Computed Poisson's ratio, lattice parameter a and shear modulus across crystals of space group Pmm2 that contain selenium

This table covers 12 crystals of space group Pmm2 that contain selenium. Their Poisson's ratio, lattice parameter a and shear modulus come from PET-MAD-S 1.6+D3(BJ) calculations run in UPET 0.3.1.

```
crystal      Poisson's ratio   a (Å)  shear modulus (GPa)
WMo3Se2S6              0.207  3.2028                40.18
W3MoTe4Se4             0.237  3.4056                22.85
Al2Se2BrCl             0.180  3.5363                26.12
Be3HgSe2S2             0.285  3.6330                39.38
Be2Cd2SeS3             0.329  3.7157                28.45
Zn3HgSe2S2             0.343  3.9420                23.06
Zn2Cd2SeS3             0.349  3.9669                22.05
Mg2Cd2SeS3             0.363  4.1038                17.51
Mg3HgSe2S2             0.351  4.1405                17.64
Zn3HgTe2Se2            0.311  4.1874                22.69
Cd2Hg2SeS3             0.398  4.2065                12.48
Cd3HgSe2S2             0.386  4.2381                13.66
```

In most pairs, the crystal with the larger lattice parameter a also has the higher Poisson's ratio. Compare Zn3HgTe2Se2 with Zn2Cd2SeS3: the lattice parameter a is 4.1874 Å against 3.9669 Å, while the Poisson's ratio is 0.311 against 0.349, so Zn3HgTe2Se2 has the lower Poisson's ratio despite the larger lattice parameter a.